A look at surface energy and mean nearest-neighbour distance in films with (11-20) faces

Calculations with PET-OMat-S, run in UPET 0.3.1, supplied the surface energy and mean nearest-neighbour distance of the 10 films with (11-20) faces collected in the table below.

```
crystal            crystal structure    film  surface energy (J/m²)  mean nearest-neighbour distance (Å)
ZrHfC2(11-20)                   R-3m   9.9 Å                   3.15                                 2.22
CoNi(11-20)                  WC type   4.9 Å                   2.50                                 2.39
Al3Ga2AsP4(11-20)                R3m   7.9 Å                   0.77                                 2.36
Al3As2P(11-20)                  P3m1   7.9 Å                   0.74                                 2.40
GaAlP2(11-20)                    R3m   3.9 Å                   0.65                                 2.31
In2AsP(11-20)                   R-3m   5.9 Å                   0.54                                 2.73
GaInAs2(11-20)                   R3m  10.4 Å                   0.45                                 2.53
GaSb(11-20)                 wurtzite   6.5 Å                   0.41                                 2.67
Zn2SeS(11-20)                    R3m   5.9 Å                   0.37                                 2.34
Zn5Se2S3(11-20)                  R3m   5.8 Å                   0.36                                 2.33
```

The surface energy spans a range from 0.36 J/m² for Zn5Se2S3(11-20) up to 3.15 J/m² for ZrHfC2(11-20). In this set of crystals, the mean nearest-neighbour distance does not appear to depend in any clear way on the surface energy.